Below are the defect formation energy, maximum shift of a host atom and outward shift of the neighbours of 8 point defects in crystals that contain gallium. None of these values is measured: each was calculated with PET-OMat-S+D3(BJ), using UPET.

```
crystal      crystal structure                                                                              defect  defect formation energy (eV)  max. shift of a host atom (Å)  mean outward shift of neighbours (Å)
GaCuTe2                  I-42d                                                 Te-on-Cu antisite, cell of 32 atoms                         2.003                           1.34                                   0.3
Ga2SeS                     R3m                         Se-on-Ga antisite (next to 1 Ga and 3 Se), cell of 28 atoms                         2.760                           0.37                                   0.2
GaInSe2                  P-6m2                                                 In-on-Ga antisite, cell of 32 atoms                         0.132                           0.17                                   0.1
Ga3InSe4                  P3m1                In vacancy, −1% biaxial strain in the (0001) plane, cell of 31 atoms                         2.849                           1.40                                   0.1
AlGa7Se5S3                P3m1                                    S-on-Se antisite (site 5 of 5), cell of 48 atoms                        −0.355                           0.05                                  −0.1
GaP                   wurtzite        P-on-Ga antisite, −1.5% biaxial strain in the (0001) plane, cell of 36 atoms                         1.710                           0.09                                  −0.1
GaIn5Te2Se4               P3m1                                   Ga-on-Te antisite (site 2 of 2), cell of 36 atoms                         1.626                           0.71                                  −0.4
GaSe                       R3m  Ga vacancy (site 1 of 2), −1% biaxial strain in the (0001) plane, cell of 27 atoms                         2.174                           1.18                                  −0.6
```

The In vacancy in Ga3InSe4 has the largest maximum shift of a host atom in the table, at 1.40 Å, whereas the smallest maximum shift of a host atom belongs to the S-on-Se antisite in AlGa7Se5S3, at 0.05 Å. The defect formation energy and the maximum shift of a host atom broadly move together. A crystal with a higher defect formation energy will usually have a larger maximum shift of a host atom, though not always. Compare the Se-on-Ga antisite in Ga2SeS with the Te-on-Cu antisite in GaCuTe2: the Se-on-Ga antisite in Ga2SeS has the higher defect formation energy (2.760 eV against 2.003 eV) but the smaller maximum shift of a host atom (0.37 Å against 1.34 Å). The defects considered here carry no charge. Their energies are given for atoms exchanged with the pure elements.